### Drude plasma energy, minimum optical phonon frequency, transverse speed of sound and c-axis product of resistivity and mean free path of crystals that contain germanium

We look at the Drude plasma energy, minimum optical phonon frequency, transverse speed of sound and c-axis product of resistivity and mean free path of 8 crystals that contain germanium. The numbers are calculated, not measured. The method is PBEsol, and the program is the unnamed code.

```
crystal     structure  Drude plasma energy (eV)  min. optical phonon at Γ (cm⁻¹)  transverse speed of sound (km/s)  c-axis product of resistivity and mean free path (×10⁻¹⁶ Ω m²)
NiPtGe         P4/nmm                       3.5                             73.2                               1.8                                                            35.7
SrCdGe          P-6m2                       3.1                             47.9                               2.2                                                            25.8
Pt2SiGe          P4mm                       4.6                             82.9                               2.3                                                            21.7
VIrRuGe          P4mm                       5.9                             58.6                               2.6                                                             7.4
Ni2Pd2SiGe       P4mm                       3.5                            115.6                               2.7                                                            30.5
WGeC2             R3m                       3.9                             89.8                               3.1                                                            20.3
WGeC2            P3m1                       3.9                            102.0                               3.2                                                            20.9
Ru2SiGe        P4/mmm                       5.9                            118.5                               3.3                                                            17.9
```

Of all crystals in the table, Ru2SiGe has the highest minimum optical phonon frequency, at 118.5 cm⁻¹. The lowest minimum optical phonon frequency belongs to SrCdGe, at 47.9 cm⁻¹. Crystals with a higher transverse speed of sound mostly have a higher minimum optical phonon frequency as well. This is a tendency, not a strict rule. An exception appears with SrCdGe and NiPtGe. Of the two, SrCdGe has the higher transverse speed of sound: 2.2 km/s versus 1.8 km/s. Its minimum optical phonon frequency, however, is lower: 47.9 cm⁻¹ versus 73.2 cm⁻¹. Consider the 3 crystals that contain silicon. Their minimum optical phonon frequency averages 105.7 cm⁻¹. For all other crystals, the average is 74.3 cm⁻¹.